Germanium-doped crystals that contain silicon: gap between filled and empty levels, distance to the site's neighbours and change in volume per atom

Each row of the table is one of 14 germanium-doped crystals that contain silicon. The columns give the gap between filled and empty levels, distance to the site's neighbours and change in volume per atom. These are results of PBE calculations in VASP 6.6.1.

```
crystal     crystal structure                                                                defect  gap between filled and empty levels (eV)  mean distance to neighbours (Å)  change in volume (%)
Co3RhSi4                   R3                                            Ge-doped, cell of 32 atoms                                       0.0                            2.637                   0.8
SrSi2                  P4_332                                            Ge-doped, cell of 24 atoms                                       0.0                            2.478                   0.7
Si                    diamond                                            Ge-doped, cell of 54 atoms                                       0.6                            2.407                   0.2
Mg4Si3SnN8                 C2                                            Ge-doped, cell of 32 atoms                                       2.7                            1.903                   1.4
Si3SnO8                  Immm                                            Ge-doped, cell of 48 atoms                                       2.9                            1.914                   1.2
HfNiSi                  I-4m2  Ge-doped, −0.75% biaxial strain in the (001) plane, cell of 24 atoms                                       0.6                            2.526                   0.3
ZnSiN2                 Pna2_1                                            Ge-doped, cell of 32 atoms                                       3.1                            1.863                   1.3
LuNbSi2O8               I-4m2                                            Ge-doped, cell of 48 atoms                                       2.8                            1.760                   1.0
Si3N4                   Fd-3m                                            Ge-doped, cell of 28 atoms                                       3.4                            1.866                   1.6
CaSiSnO5                 C2/c                                            Ge-doped, cell of 32 atoms                                       3.2                            1.945                  -3.0
Mg2SiSnN4                 I-4                                            Ge-doped, cell of 32 atoms                                       1.9                            1.885                   1.4
ZrHfSi2O8               I-4m2                                            Ge-doped, cell of 36 atoms                                       4.6                            1.745                   1.3
Si3SnC4                   R3m                                            Ge-doped, cell of 32 atoms                                       0.7                            1.970                  -2.1
SiO2                   P3_221                                            Ge-doped, cell of 27 atoms                                       5.1                            1.747                   0.5
```

Group the crystals by whether they contain oxygen. There are 5 that do, with a mean gap between filled and empty levels of 3.7 eV. The others have a mean gap between filled and empty levels of 1.4 eV. As a rule, a larger gap between filled and empty levels goes with a smaller distance to the site's neighbours in this table. An exception is Ge-doped CaSiSnO5. Its gap between filled and empty levels of 3.2 eV is larger than the 2.8 eV of Ge-doped LuNbSi2O8. Its distance to the site's neighbours of 1.945 Å is larger than the 1.760 Å of Ge-doped LuNbSi2O8.